**Band gaps of crystals that contain magnesium: calculated values**

This exercise uses calculated data for 7 crystals that contain magnesium. The table gives band gaps, obtained with evGW0@PBEsol in VASP 6.6.1. The crystal structures were relaxed beforehand with PBEsol. The mean atomic mass is not a calculated result. It follows directly from the chemical formula.

<table>
<tr><th>crystal</th><th>structure</th><th>band gap (eV)</th><th>mean atomic mass (u)</th></tr>
<tr><td>MgZnS2</td><td>P-4m2</td><td>4.22</td><td>38</td></tr>
<tr><td>MgZnS2</td><td>P3m1</td><td>4.11</td><td>38</td></tr>
<tr><td>MgZn3Cd2S6</td><td>P31m</td><td>3.15</td><td>53</td></tr>
<tr><td>CaMg2Hg3O6</td><td>C2/m</td><td>3.54</td><td>66</td></tr>
<tr><td>Mg2ZnHg3O6</td><td>C2/m</td><td>2.95</td><td>68</td></tr>
<tr><td>Mg2CdHg3O6</td><td>C2/m</td><td>3.01</td><td>72</td></tr>
<tr><td>BaMg2Hg3O6</td><td>C2/m</td><td>3.49</td><td>74</td></tr>
</table>

The band gap ranges from 2.95 eV for Mg2ZnHg3O6 to 4.22 eV for MgZnS2 (P-4m2). So MgZnS2 (P-4m2) has the largest value, and Mg2ZnHg3O6 has the smallest. Compare any two crystals in the table. In most cases, the one with the higher mean atomic mass has the smaller band gap. An example against the trend is BaMg2Hg3O6 compared with Mg2ZnHg3O6. With 74 u against 68 u, BaMg2Hg3O6 has the higher mean atomic mass. Its band gap, however, is larger: 3.49 eV against 2.95 eV. Consider only the 3 crystals that contain sulfur. Their mean band gap comes to 3.83 eV. The remaining crystals give a mean of 3.25 eV.